Calculated band gap and lattice parameter c across crystals of space group Pna2_1

Below are 10 crystals of space group Pna2_1. For each one the table gives the band gap and lattice parameter c, as calculated with LDA in SIESTA.

```
crystal,band gap (eV),c (Å)
LiGaO2,3.35,4.952
InAlN2,1.87,5.334
ZnSnN2,0.39,5.439
MgSiP2,1.73,6.298
LiAlSe2,3.25,6.460
LiGaSe2,2.21,6.499
MgSiAs2,1.52,6.554
LiInSe2,1.69,6.754
MgSiSb2,0.82,7.146
CdTiO3,2.26,7.557
```

For these crystals, band gap and lattice parameter c do not follow each other in any clear way. At the top end of the lattice parameter c range sits CdTiO3 with 7.557 Å, and at the bottom end sits LiGaO2 with 4.952 Å. In the series MgSiP2 6.298 Å, MgSiAs2 6.554 Å, MgSiSb2 7.146 Å, only one element changes, moving down its group, and the lattice parameter c rises at every step.